Calculations with r2SCAN in VASP provided the band gap and effective hole mass of the 9 crystals of three elements listed here. Structural relaxation was done separately, with PBE+D3(BJ), before these calculations.

| crystal | structure | band gap (eV) | hole mass (mₑ) |
|---|---|---|---|
| TiPtS4 | P2/m | 0.45 | 0.5 |
| GeSn2Se6 | P-31m | 0.40 | 0.5 |
| Sn3Se4S2 | Cm | 0.84 | 0.6 |
| W2Se3S | Pmn2_1 | 0.96 | 0.7 |
| TiSnS4 | P3m1 | 0.62 | 0.8 |
| ZnSnO2 | Imma | 1.63 | 0.9 |
| Sc2Zn2S5 | P-3m1 | 1.54 | 1.0 |
| Al3B5N8 | Imm2 | 2.05 | 1.4 |
| TaPF8 | Cmmm | 2.65 | 1.8 |

The band gap and the effective hole mass tend to rise together: a larger band gap usually comes with a larger effective hole mass. The tendency fails for Sn3Se4S2 and TiSnS4. Although Sn3Se4S2 has the larger band gap, 0.84 eV against 0.62 eV, its effective hole mass of 0.6 mₑ is smaller than the 0.8 mₑ of TiSnS4. A mean effective hole mass of 0.6 mₑ is found for the 3 crystals that contain selenium, against 1.1 mₑ for the remaining ones.